Below are 7 crystals with the zinc-blende structure with their lattice parameter a and transverse speed of sound, each calculated with PBEsol using SIESTA 5.4.2.

```
crystal  a (Å)  transverse speed of sound (km/s)
BAs      4.811                             4.843
AlP      5.493                             4.425
MgS      5.695                             3.112
TiC      4.693                             2.902
InSb     6.552                             1.919
CdS      5.854                             1.919
HgSe     6.104                             1.454
```

Crystals with a larger lattice parameter a mostly have a lower transverse speed of sound, though the trend is not strict. Compare AlP and TiC. The lattice parameter a is larger for AlP (5.493 Å against 4.693 Å), but the transverse speed of sound of AlP is higher (4.425 km/s against 2.902 km/s), contrary to the trend. In this table, BAs has the highest transverse speed of sound, at 4.843 km/s, and HgSe the lowest, at 1.454 km/s.